We calculated the density and volume per atom of 12 crystals that contain nickel with MACE-MPA-0, using MACE 0.3.16, and collected the results in the table below. The mean atomic mass was not a result of the calculations but followed from the chemical formula.

| crystal | structure | density (g/cm³) | volume per atom (Å³) | mean atomic mass (u) |
|---|---|---|---|---|
| SrNi2Sb2 | P-4m2 | 6.51 | 22.870 | 90 |
| Zr2HfAl3Ni3 | Amm2 | 7.17 | 15.902 | 69 |
| NiPt3 | C2/c | 18.20 | 14.685 | 161 |
| InNi2Cu | F-43m | 9.10 | 13.498 | 74 |
| FeNi4Pt2 | R-3m | 12.64 | 12.778 | 97 |
| NbNi6Mo | P-6m2 | 9.22 | 12.184 | 68 |
| CoNi2Cu4 | Imm2 | 8.88 | 11.501 | 62 |
| MnNi3 | Cu3Au type | 8.38 | 11.442 | 58 |
| Mn2FeCo3Ni6 | Pmm2 | 8.47 | 11.346 | 58 |
| Fe2Co3Ni3 | Fmmm | 8.58 | 11.233 | 58 |
| FeNiSi2 | P2_1 | 6.61 | 10.722 | 43 |
| NiH2SO5 | C2/c | 3.25 | 9.793 | 19 |

- Crystals with a larger volume per atom mostly showed a higher mean atomic mass as well.
- One deviation concerned Zr2HfAl3Ni3 and FeNi4Pt2. Although Zr2HfAl3Ni3 had the larger volume per atom, with 15.902 Å³ against 12.778 Å³, its mean atomic mass (69 u) was lower than that of FeNi4Pt2 (97 u).
- The largest volume per atom in the table was found for SrNi2Sb2, at 22.870 Å³, and the smallest for NiH2SO5, at 9.793 Å³.